Calculated band gaps of crystals that contain chlorine

Calculations with WC in SIESTA 5.4.2 were carried out for 9 crystals that contain chlorine. The table gives the resulting band gaps. Structural relaxation was carried out separately, with PBE, before the present calculations. The mean atomic mass listed in the table is not a calculated result. It follows directly from the chemical formula.

```json
[
  {"crystal": "CsK3Cl4 (R-3m)", "mean atomic mass (u)": 49.00, "band gap (eV)": 5.0},
  {"crystal": "BaCl2 (P-62m)", "mean atomic mass (u)": 69.41, "band gap (eV)": 4.7},
  {"crystal": "K2YAuCl6 (Fm-3m)", "mean atomic mass (u)": 57.68, "band gap (eV)": 2.3},
  {"crystal": "Rb2YAuCl6 (Fm-3m)", "mean atomic mass (u)": 66.95, "band gap (eV)": 2.2},
  {"crystal": "Cs2YAuCl6 (Fm-3m)", "mean atomic mass (u)": 76.44, "band gap (eV)": 2.2},
  {"crystal": "Bi4PClO4 (C2/m)", "mean atomic mass (u)": 96.63, "band gap (eV)": 0.3},
  {"crystal": "MgCoPCl (I-4m2)", "mean atomic mass (u)": 37.42, "band gap (eV)": 0.0},
  {"crystal": "BiSbN2Cl2 (Cmmm)", "mean atomic mass (u)": 71.61, "band gap (eV)": 0.0},
  {"crystal": "MgCuPCl (I-4m2)", "mean atomic mass (u)": 38.57, "band gap (eV)": 0.0}
]
```

The 3 crystals that contain phosphorus have a mean band gap of 0.1 eV, the remaining ones a mean of 2.7 eV. No clear relation between the mean atomic mass and the band gap is apparent in this table.